This table collects our PBEsol results for the effective hole mass, elastic constant C13, elastic constant C33 and elastic constant C44 of 6 crystals of four elements. We run all calculations in the unnamed plane-wave code.

```
crystal               hole mass (mₑ)  C13 (GPa)  C33 (GPa)  C44 (GPa)
Al2Ga3InN6 (P31m)              0.497      97.36      348.3       86.8
LuYV2O8 (I-4)                  2.048     105.86      225.8       58.5
AlGaBP3 (P3m1)                 0.274      52.11      241.9       51.9
K2La2Si3O10 (I4/mmm)           1.346      74.92      131.1       51.7
MgGaInS4 (R3m)                 1.093      62.16       87.1       22.8
ZnCd5Se3S3 (P3m1)              0.258      41.01       96.8       15.1
```

In most cases, a higher elastic constant C13 goes with a larger effective hole mass. The tendency does not hold for Al2Ga3InN6 and K2La2Si3O10. Although Al2Ga3InN6 has the higher elastic constant C13 of the two, 97.36 GPa against 74.92 GPa, its effective hole mass of 0.497 mₑ is smaller than the 1.346 mₑ of K2La2Si3O10. The mean effective hole mass comes to 0.621 mₑ for the 3 crystals that contain gallium and to 1.217 mₑ for the others.